**Calculated maximum atomic spin moments for crystals that contain germanium**

Calculations with PBEsol in FLEUR gave the maximum atomic spin moments of 14 crystals that contain germanium, which are collected in the table. The crystal structures had been relaxed beforehand with a different method, PBE. Mean atomic masses follow from the formulas alone and are not part of the computed results.

```
crystal	mean atomic mass (u)	max. spin moment of an atom (μB)
TaFeGe2O6 (Fm-3m)	48	0.9
LiFe3Co3Si2Ge2 (R3m)	50	1.8
Mn5Ge3 (P6_3/mcm)	62	3.0
ScMn6Ge6 (P6/mmm)	62	2.0
ZrFe6Ge6 (P6/mmm)	66	1.9
Mn6GePb (P4/mmm)	76	2.4
LaMn2Ge2 (I4/mmm)	79	2.1
LaCrGe3 (P6_3/mmc)	82	1.5
Ru4SiGe (P-6m2)	84	0.5
Zr3CoPd2Ge3 (Amm2)	85	0.0
TmFe2Ge2 (I4/mmm)	85	1.3
HfMn6Ge2Sn4 (P6/mmm)	87	2.2
PdRuGe (P4/nmm)	93	0.0
Mn2HgGe (Pmmm)	96	3.0
```

The mean maximum atomic spin moment is 2.5 μB among the 6 crystals that contain manganese and 1.0 μB among the remainder. In this table the mean atomic mass and the maximum atomic spin moment show no clear relation.